This page gathers mean nearest-neighbour distance and static permittivity for 8 crystals that contain oxygen. None of these numbers are measured. They come from LDA+U calculations run in the unnamed plane-wave code.

| crystal | structure | mean nearest-neighbour distance (Å) | static relative permittivity |
|---|---|---|---|
| Sr2SnO4 | Cmce | 2.128 | 20.70 |
| SrTiO3 | cubic perovskite | 2.092 | 117.10 |
| Sr4TiSnO8 | C2/m | 2.084 | 23.21 |
| Sr2TiO4 | I4/mmm | 2.075 | 37.59 |
| YAgO2 | P6_3/mmc | 2.064 | 10.41 |
| YAuO2 | P6_3/mmc | 2.049 | 11.77 |
| YCuO2 | P6_3/mmc | 1.922 | 9.61 |
| LiYO2 | P6_3/mmc | 1.875 | 19.31 |

If you compare pairs of crystals, the one with the larger mean nearest-neighbour distance mostly also has the higher static permittivity. An example that breaks the pattern: Sr2SnO4 (mean nearest-neighbour distance 2.128 Å, static permittivity 20.70) and Sr2TiO4 (mean nearest-neighbour distance 2.075 Å, static permittivity 37.59). Although the mean nearest-neighbour distance of Sr2SnO4 is larger, its static permittivity is lower.